We ran PBE+U calculations in VASP for 12 crystals that contain oxygen. The table shows the resulting band gap on the k-point mesh, volume per atom and net spin moment per atom. Gaps under 0.1 eV are given as zero. Keep in mind that some of these crystals exist only on paper. Calculations like these cannot tell whether all of them can be made.

\begin{tabular}{lrrr}
\hline
crystal & gap on the k-point mesh (eV) & volume per atom (Å³) & net moment per atom (μB) \\
\hline
Al2CoO4 (spinel) & 3.47 & 9.8 & 0.00 \\
CrNiPO5 (C2/c) & 2.79 & 11.1 & 0.00 \\
CaNbFeO5 (Cc) & 2.72 & 13.8 & 0.00 \\
Cs2Mn2O3 (P2\_1/c) & 2.11 & 19.3 & 0.00 \\
Cs2Co2Sb2O7 (C2/m) & 1.28 & 21.5 & 0.00 \\
Sr5CrCo2O10 (Cm) & 0.57 & 14.4 & 0.22 \\
Ni5ReO8 (Cm) & 0.00 & 11.1 & 0.07 \\
Ti2V2Sb2O11 (C2/m) & 0.00 & 12.3 & 0.12 \\
Sr3Nb2CrO9 (P-3m1) & 0.00 & 13.1 & 0.13 \\
MnPb4As3O13 (R3m) & 0.00 & 12.9 & 0.19 \\
Sr3Mn10O17 (R-3m) & 0.00 & 12.9 & 1.40 \\
Li4Mn5Ni3O16 (Cm) & 0.00 & 9.8 & 0.68 \\
\hline
\end{tabular}

Split the table into two groups. The 4 crystals that contain manganese have a mean net spin moment per atom of 0.57 μB. The rest have a mean of 0.07 μB. As a rule, a larger net spin moment per atom comes with a smaller band gap on the k-point mesh. There may be exceptions. The trend is not strict. For Sr5CrCo2O10 the net spin moment per atom is 0.22 μB, for Ni5ReO8 it is 0.07 μB. So Sr5CrCo2O10 has the larger net spin moment per atom. But the band gap on the k-point mesh of Sr5CrCo2O10 (0.57 eV) is larger than that of Ni5ReO8 (0.00 eV).